Calculated change in volume per atom and distance to the site's neighbours of 11 iridium-doped crystals (PBEsol, the unnamed code).

| crystal | crystal structure | defect | change in volume (%) | mean distance to neighbours (Å) |
|---|---|---|---|---|
| TiPt3 | Cu3Au type | Ir-doped, cell of 32 atoms | −0.25 | 2.7382 |
| BaNi2As2O8 | R-3 | Ir-doped, cell of 52 atoms | 0.48 | 1.8668 |
| Al2Ru | Fddd | Ir-doped, cell of 48 atoms | 0.20 | 2.6564 |
| AlAs | zinc blende | Ir-doped, cell of 54 atoms | −0.27 | 2.3874 |
| Al2Pt | antifluorite | Ir-doped, cell of 24 atoms | −0.27 | 2.5245 |
| Hf3N4 | I-43d | Ir-doped, cell of 28 atoms | 0.78 | 2.3041 |
| Au5Sn | R32 | Ir-doped, cell of 24 atoms | −0.86 | 2.8939 |
| AuSn | NiAs type | Ir-doped, cell of 32 atoms | −1.74 | 2.7271 |
| MnNi4Pd2Pt | P4mm | Ir-doped, cell of 32 atoms | −0.23 | 2.5983 |
| RuSi | P2_13 | Ir-doped, cell of 32 atoms | 0.31 | 2.6982 |
| Ag | fcc | Ir-doped, cell of 27 atoms | −0.78 | 2.8373 |

On the whole, the change in volume per atom is smaller where the distance to the site's neighbours is larger. Compared with Ir-doped AlAs, Ir-doped RuSi has the larger distance to the site's neighbours (2.6982 Å against 2.3874 Å), yet its change in volume per atom of 0.31 % is larger than the −0.27 % of Ir-doped AlAs. Although Ir-doped TiPt3 and Ir-doped AuSn have almost equal distance to the site's neighbours (2.7382 Å, 2.7271 Å), the change in volume per atom is −0.25 % for Ir-doped TiPt3 and −1.74 % for Ir-doped AuSn. At 2.8939 Å, the distance to the site's neighbours of Ir-doped Au5Sn is the largest distance to the site's neighbours in the table. At 1.8668 Å, that of Ir-doped BaNi2As2O8 is the smallest distance to the site's neighbours.